## Results for crystals that contain chlorine: band gap and net spin moment per atom

VASP was used to calculate band gap and net spin moment per atom at the HSEsol level for 10 crystals that contain chlorine, and the table reports the values obtained. The crystal structures were relaxed beforehand with rev-vdW-DF2.

| crystal | band gap (eV) | net moment per atom (μB) |
|---|---|---|
| MnCl2 (R-3m) | 4.380 | 1.667 |
| NiCl2 (CdI2 type) | 3.854 | 0.667 |
| CoCl2 (CdI2 type) | 3.788 | 1.000 |
| ScFeCl6 (R3) | 2.876 | 0.625 |
| TiFeCl6 (R3) | 1.710 | 0.500 |
| Cr4S3Cl4O (Pmm2) | 1.394 | 1.000 |
| CrGaS2Cl2 (Pmm2) | 1.359 | 0.500 |
| Mn2BiCl (P4mm) | 0.000 | 0.000 |
| Cr4Se3Cl4O (Pmm2) | 0.000 | 1.007 |
| Cr4Te3Cl4O (Pmm2) | 0.000 | 1.100 |

In this set of crystals, band gap shows no clear dependence on net spin moment per atom. CoCl2 and Cr4Se3Cl4O have nearly the same net spin moment per atom (1.000 μB and 1.007 μB) but clearly different band gaps (3.788 eV and 0.000 eV). Series with one element varied down a group: Cr4S3Cl4O 1.000 μB, Cr4Se3Cl4O 1.007 μB, Cr4Te3Cl4O 1.100 μB. The net spin moment per atom increases at each step. Net spin moment per atom ranges from 0.000 μB for Mn2BiCl to 1.667 μB for MnCl2.